The table lists the ionisation energy, electron affinity and band gap of 16 films that contain silicon, calculated with HSEsol in VASP 6.6.1. The crystal structures were relaxed beforehand with PBEsol.

| crystal | crystal structure | film | ionisation energy (eV) | electron affinity (eV) | band gap (eV) |
|---|---|---|---|---|---|
| Si2Ge3Sn(010) | Imm2 | 12.1 Å, H-capped | 4.6 | 3.450 | 1.1 |
| TiSiC2(11-20) | P3m1 | 4.9 Å | 4.7 | 3.484 | 1.2 |
| MgSiAs2(110) | I-42d | 8.4 Å | 5.7 | 4.184 | 1.5 |
| Si5Ge(010) | Imm2 | 11.6 Å, H-capped | 5.0 | 3.486 | 1.5 |
| Si2Sn(100) | I4_1/amd | 6.1 Å, H-capped | 4.9 | 3.393 | 1.5 |
| Si5Sn(11-20) | P3m1 | 5.9 Å, H-capped | 5.3 | 3.212 | 2.1 |
| SiGe(100) | Pmma | 5.9 Å, H-capped | 5.2 | 2.992 | 2.2 |
| SiGeSn2(11-20) | R3m | 4.3 Å, H-capped | 5.4 | 2.990 | 2.4 |
| Si3Sn(11-20) | R3m | 4.0 Å, H-capped | 5.5 | 2.807 | 2.7 |
| TiSiN2O(010) | Cc | 5.8 Å | 6.1 | 2.888 | 3.2 |
| Si3N4(0001) | P6_3/m | 7.3 Å | 6.7 | 3.459 | 3.2 |
| SiS2(110) | I-42d | 11.7 Å | 7.5 | 4.077 | 3.4 |
| LaNbSi2O8(100) | I-4m2 | 10.3 Å | 8.1 | 4.202 | 3.9 |
| SiGeO4(100) | P-42_1m | 8.6 Å | 9.8 | 4.969 | 4.9 |
| SiO2(0001) | P3_121 | 9.1 Å | 9.7 | 4.350 | 5.3 |
| MgSiO3(100) | – | 12 Å, O at the surface | 9.1 | 2.749 | 6.3 |

Crystals with a higher ionisation energy tend to have a larger band gap as well. MgSiAs2(110) departs from this trend: its ionisation energy of 5.7 eV exceeds the 5.2 eV of SiGe(100), yet its band gap of 1.5 eV is smaller than the 2.2 eV of SiGe(100). A further exception is SiGeO4(100): its ionisation energy is higher than that of MgSiO3(100) (9.8 eV against 9.1 eV), yet its band gap is smaller (4.9 eV against 6.3 eV). The 5 crystals that contain oxygen have a mean band gap of 4.7 eV, the others one of 2.1 eV.